Calculated Fermi velocities for crystals that contain palladium

For 12 crystals that contain palladium I calculated the Fermi velocities with r2SCAN, using GPAW. The results are in the table. The structures were relaxed beforehand with PBEsol, not with the method used here. I did not calculate the mean atomic mass. It is fixed by the formula of each crystal.

| crystal | structure | mean atomic mass (u) | mean Fermi velocity (×10⁵ m/s) |
|---|---|---|---|
| LiMgPdSn | F-43m | 64 | 10.21 |
| Au3Pd | I4/mmm | 174 | 9.95 |
| Li2GaPd | F-43m | 48 | 9.11 |
| CuAgPdBi | P3m1 | 122 | 7.96 |
| ScInPd2 | Heusler | 93 | 6.86 |
| ScAlPd2 | Heusler | 71 | 6.75 |
| AuPd | P4/mmm | 152 | 5.84 |
| LuPd3 | Cu3Au type | 124 | 4.78 |
| CuPd | CsCl type | 85 | 4.25 |
| ScPd3 | Cu3Au type | 91 | 4.22 |
| PdPt2 | P-3m1 | 166 | 3.66 |
| Co3Pd | P-6m2 | 71 | 3.62 |

There is no clear tendency linking mean atomic mass and Fermi velocity among these entries. CuAgPdBi and LuPd3 have nearly the same mean atomic mass (122 u and 124 u) but clearly different Fermi velocities: 7.96 ×10⁵ m/s and 4.78 ×10⁵ m/s. Of all entries, LiMgPdSn comes out with the highest Fermi velocity (10.21 ×10⁵ m/s). The lowest Fermi velocity is that of Co3Pd, at 3.62 ×10⁵ m/s.